## Table of substitution energy and maximum atomic spin moment: point defects in crystals that contain sulfur

The table gives substitution energy and maximum atomic spin moment for 19 point defects in crystals that contain sulfur, calculated with PBEsol in GPAW.

| crystal | crystal structure | defect | substitution energy (eV) | max. spin moment of an atom (μB) |
|---|---|---|---|---|
| TlNi2S2 | I4/mmm | Fe-doped, cell of 25 atoms | -0.2 | 1.88 |
| Ag3AsS3 | R3c | Si-doped, cell of 28 atoms | 0.0 | 0.11 |
| Cs2S3 | Cmc2_1 | P-doped, cell of 30 atoms | 0.2 | 0.19 |
| NbS2 | – | V-doped, sheet, cell of 36 atoms | 0.6 | 0.46 |
| TaCu3S4 | P-43m | Co-doped, cell of 32 atoms | 0.7 | 1.51 |
| GaCo3SnS2 | R-3m | Pb-doped, cell of 28 atoms | 0.7 | 0.10 |
| CdZnS2 | P3m1 | Mn-doped, cell of 32 atoms | 0.7 | 4.09 |
| CuInS2 | I-42d | Co-doped, cell of 32 atoms | 0.9 | 1.59 |
| Pt3Se5S | – | Sb-doped, sheet, cell of 36 atoms | 1.1 | 0.06 |
| AlGaTeS2 | Imm2 | Bi-doped, cell of 30 atoms | 1.2 | 0.28 |
| Ga2S3 | P6_1 | Cd-doped, cell of 30 atoms | 1.2 | 0.27 |
| Ga2TeS2 | I4_1md | Sn-doped, cell of 30 atoms | 1.5 | 0.18 |
| MnS | R-3m | Sb-doped, cell of 28 atoms | 1.7 | 3.94 |
| MoS2 | – | P-doped, sheet, cell of 36 atoms | 2.1 | 0.14 |
| Al6Te2Se3S | – | Sb-doped, sheet, cell of 36 atoms | 2.4 | 0.19 |
| Cs6ZnSnS6 | Cm | P-doped, cell of 28 atoms | 2.5 | 0.24 |
| Cd2SeS | P3m1 | Bi-doped, cell of 36 atoms | 2.6 | 0.17 |
| MgCd2S3 | P3m1 | P-doped, cell of 24 atoms | 3.2 | 0.21 |
| LiHS | Ama2 | Pb-doped, cell of 48 atoms | 3.4 | 0.15 |

In these data, substitution energy does not follow maximum atomic spin moment in any clear way. Maximum atomic spin moment ranges from 0.06 μB for Sb-doped Pt3Se5S to 4.09 μB for Mn-doped CdZnS2. The defects are neutral, and their energies are for atoms exchanged with the pure elements.